Computed net spin moment per atom, formation energy and mean nearest-neighbour distance for crystals of two elements

Using VASP 6.6.1 at the r2SCAN level, we obtained the net spin moment per atom, formation energy and mean nearest-neighbour distance of 17 crystals of two elements, as listed below.

| crystal | structure | net moment per atom (μB) | formation energy (eV/atom) | mean nearest-neighbour distance (Å) |
|---|---|---|---|---|
| CoRu | CsCl type | 2.06 | 0.188 | 2.5766 |
| Fe5Ni4 | I4/mmm | 1.88 | −0.028 | 2.4700 |
| Co7Pt | Fm-3m | 1.71 | −0.037 | 2.5392 |
| TaFe3 | Fm-3m | 1.44 | −0.013 | 2.5612 |
| MnPt3 | Cu3Au type | 1.15 | −0.525 | 2.7657 |
| InCo2 | P6_3/mmc | 1.10 | 0.313 | 2.5535 |
| MnCu3 | Cu3Au type | 1.06 | 0.013 | 2.6023 |
| CoNi3 | I4/mmm | 1.01 | 0.002 | 2.4506 |
| Co2B | Fddd | 0.90 | −0.208 | 2.1030 |
| CoCu2 | fluorite | 0.70 | 0.600 | 2.3923 |
| Ni3Pd | Cu3Au type | 0.67 | 0.031 | 2.5530 |
| CoCu3 | P6_3/mmc | 0.43 | 0.180 | 2.5218 |
| VO2 | P2_1/c | 0.33 | −2.594 | 1.9131 |
| LuNi5 | P6/mmm | 0.32 | −0.307 | 2.4566 |
| VBe12 | I4/mmm | 0.05 | −0.115 | 2.1470 |
| NiAg9 | P-6m2 | 0.05 | 0.086 | 2.8108 |
| EuSn3 | Cu3Au type | 0.00 | −0.491 | 3.3533 |

CoRu shows the largest net spin moment per atom in the set, 2.06 μB, and EuSn3 the smallest, 0.00 μB. No clear relation between net spin moment per atom and formation energy is apparent in this table.